Listed below are the density of states near the Fermi level, substitution energy and distance to the site's neighbours of 11 manganese-doped crystals. All values are calculated, with PBEsol as the method and Quantum ESPRESSO 7.5 as the program.

| crystal | crystal structure | defect | DOS within 0.4 eV of the Fermi level (states/eV per atom) | substitution energy (eV) | mean distance to neighbours (Å) |
|---|---|---|---|---|---|
| Ti | fcc | Mn-doped, cell of 27 atoms | 1.62 | 0.4 | 2.8444 |
| TaNbCr4 | F-43m | Mn-doped, cell of 24 atoms | 0.98 | 1.0 | 2.8359 |
| V3Co | Pm-3n | Mn-doped, cell of 32 atoms | 0.93 | 0.1 | 2.5576 |
| CrCo2Si | Heusler | Mn-doped, cell of 32 atoms | 0.67 | -0.5 | 2.4101 |
| Au | bcc | Mn-doped, cell of 32 atoms | 0.48 | 2.0 | 2.7255 |
| YCo2B2 | I4/mmm | Mn-doped, cell of 25 atoms | 0.44 | 0.7 | 1.9794 |
| Al4CuRh | I422 | Mn-doped, cell of 24 atoms | 0.44 | 0.5 | 2.5208 |
| CoSi2 | fluorite | Mn-doped, cell of 24 atoms | 0.42 | 1.4 | 2.3271 |
| Al4CoNiRu2 | R-3m | Mn-doped, cell of 32 atoms | 0.35 | 1.3 | 2.4728 |
| TiWN2 | P-6m2 | Mn-doped, cell of 36 atoms | 0.32 | 1.1 | 2.1741 |
| NiSi2 | fluorite | Mn-doped, cell of 24 atoms | 0.24 | -0.3 | 2.2858 |

Where the distance to the site's neighbours is larger, the density of states near the Fermi level is usually higher too. Mn-doped Al4CoNiRu2 and Mn-doped YCo2B2 form an exception: the larger distance to the site's neighbours belongs to Mn-doped Al4CoNiRu2 (2.4728 Å, compared with 1.9794 Å), whereas its density of states near the Fermi level (0.35 states/eV per atom) is lower than that of Mn-doped YCo2B2 (0.44 states/eV per atom). Among all entries, the density of states near the Fermi level is highest for Mn-doped Ti, with 1.62 states/eV per atom, and lowest for Mn-doped NiSi2, with 0.24 states/eV per atom. Mn-doped Ti and Mn-doped TaNbCr4 have nearly the same distance to the site's neighbours (2.8444 Å and 2.8359 Å) but clearly different values of density of states near the Fermi level (1.62 states/eV per atom and 0.98 states/eV per atom). All defects considered are neutral. Their energies are given for atoms exchanged with the pure elements.